### Calculated bulk modulus, effective hole mass, transverse speed of sound and band gap for crystals of space group C2 that contain oxygen

The table lists 10 crystals of space group C2 that contain oxygen together with their bulk modulus, effective hole mass, transverse speed of sound and band gap, as calculated with PBEsol in the unnamed plane-wave code.

```json
[
  {"crystal": "SnSiO4", "bulk modulus (GPa)": 21.6, "hole mass (mₑ)": 2.176, "transverse speed of sound (km/s)": 1.99, "band gap (eV)": 2.6},
  {"crystal": "Si2GeSnO8", "bulk modulus (GPa)": 14.1, "hole mass (mₑ)": 3.415, "transverse speed of sound (km/s)": 2.54, "band gap (eV)": 3.4},
  {"crystal": "LaYNb2O8", "bulk modulus (GPa)": 140.8, "hole mass (mₑ)": 1.788, "transverse speed of sound (km/s)": 3.20, "band gap (eV)": 3.6},
  {"crystal": "YScTa2O8", "bulk modulus (GPa)": 169.2, "hole mass (mₑ)": 1.982, "transverse speed of sound (km/s)": 3.07, "band gap (eV)": 3.8},
  {"crystal": "LaYTa2O8", "bulk modulus (GPa)": 152.3, "hole mass (mₑ)": 2.002, "transverse speed of sound (km/s)": 2.97, "band gap (eV)": 4.0},
  {"crystal": "Ti2SiGeO8", "bulk modulus (GPa)": 19.0, "hole mass (mₑ)": 2.051, "transverse speed of sound (km/s)": 2.75, "band gap (eV)": 4.1},
  {"crystal": "LuYSi2O7", "bulk modulus (GPa)": 148.4, "hole mass (mₑ)": 2.568, "transverse speed of sound (km/s)": 3.49, "band gap (eV)": 4.7},
  {"crystal": "LuScSi2O7", "bulk modulus (GPa)": 157.1, "hole mass (mₑ)": 3.099, "transverse speed of sound (km/s)": 3.72, "band gap (eV)": 4.7},
  {"crystal": "YScSi2O7", "bulk modulus (GPa)": 149.6, "hole mass (mₑ)": 2.276, "transverse speed of sound (km/s)": 4.11, "band gap (eV)": 4.8},
  {"crystal": "SiC3O8", "bulk modulus (GPa)": 89.2, "hole mass (mₑ)": 1.787, "transverse speed of sound (km/s)": 5.42, "band gap (eV)": 6.6}
]
```

Where the transverse speed of sound is higher, the band gap is usually larger too. Compare LaYNb2O8 with Ti2SiGeO8. The transverse speed of sound is higher for LaYNb2O8 (3.20 km/s against 2.75 km/s), but the band gap of LaYNb2O8 is smaller (3.6 eV against 4.1 eV). The transverse speed of sound is highest for SiC3O8 and lowest for SnSiO4, with values of 5.42 km/s and 1.99 km/s.